**Data for crystals of space group P6_3/mmc: calculated density of states near the Fermi level, formation energy and volume per atom**

Listed here are 15 crystals of space group P6_3/mmc with their density of states near the Fermi level, formation energy and volume per atom. These are calculated values, obtained with LDA in the unnamed plane-wave code, not measurements.

```
crystal  DOS within 0.2 eV of the Fermi level (states/eV per atom)  formation energy (eV/atom)  volume per atom (Å³)
Os3Ge                                                          1.1                       0.509                 13.86
Na2MgZn                                                        0.5                       0.097                 23.61
In3Ni                                                          0.5                       0.096                 22.10
HgTe                                                           0.5                       0.014                 32.27
Na2MgCd                                                        0.5                       0.002                 25.76
Mo3Ge                                                          0.7                      -0.015                 14.66
Mn3Ge                                                          1.5                      -0.041                 11.04
Ru3Mo                                                          1.0                      -0.062                 13.54
Na2MgHg                                                        0.5                      -0.156                 24.63
MnPtGe                                                         0.7                      -0.177                 13.89
MnNiGe                                                         0.6                      -0.213                 11.50
Mn3Pt                                                          0.5                      -0.249                 11.23
TaC                                                            0.4                      -0.453                 12.62
MnMoN2                                                         0.5                      -0.714                  8.80
MoN                                                            0.4                      -0.802                  9.65
```

The volume per atom and the formation energy tend to go together here. Where the volume per atom is larger, the formation energy is mostly higher as well. Na2MgHg and Os3Ge show an exception. The volume per atom is larger for Na2MgHg (24.63 Å³, against 13.86 Å³ for Os3Ge), yet the formation energy of Na2MgHg is lower: -0.156 eV/atom against 0.509 eV/atom. The values Na2MgZn 0.097 eV/atom, Na2MgCd 0.002 eV/atom, Na2MgHg -0.156 eV/atom show the formation energy decreasing steadily as one element is replaced by the next heavier member of its group. For the 4 crystals that contain molybdenum, the mean formation energy comes to -0.398 eV/atom. The remaining crystals give a mean of -0.052 eV/atom. The highest formation energy in the table belongs to Os3Ge (0.509 eV/atom). The lowest formation energy belongs to MoN (-0.802 eV/atom). As a rule, LDA underestimates volumes slightly compared with measurement, so the densities come out slightly high.